# Computed mean nearest-neighbour distance and longitudinal speed of sound for a set of crystals of three elements

Listed here are 10 crystals of three elements together with their mean nearest-neighbour distance and longitudinal speed of sound, as calculated in UPET at the PET-OMat-S+D3(BJ) level.

| crystal | structure | mean nearest-neighbour distance (Å) | longitudinal speed of sound (km/s) |
|---|---|---|---|
| LaScO3 | P-6m2 | 2.2211 | 6.175 |
| TiSnS4 | Imma | 2.4637 | 4.651 |
| Hf3VO8 | Cm | 1.9429 | 5.639 |
| Cd4TeS3 | P-4m2 | 2.5844 | 3.740 |
| In2SbP | Pmn2_1 | 2.6189 | 3.976 |
| Mg3ZnO4 | P4/mmm | 2.1063 | 8.431 |
| MgZnSe2 | P3m1 | 2.4806 | 4.372 |
| HgCdSe2 | P3m1 | 2.6608 | 3.157 |
| TlHO2 | Pa-3 | 1.4893 | 4.286 |
| Ga3AlAs4 | P-43m | 2.4562 | 4.990 |

The largest mean nearest-neighbour distance here belongs to HgCdSe2 (2.6608 Å), and the smallest to TlHO2 (1.4893 Å). As a rule, though not always, a higher longitudinal speed of sound comes with a smaller mean nearest-neighbour distance. Compare LaScO3 and TlHO2: the longitudinal speed of sound is higher for LaScO3 (6.175 km/s as opposed to 4.286 km/s), yet the mean nearest-neighbour distance of LaScO3 is larger, at 2.2211 Å against 1.4893 Å.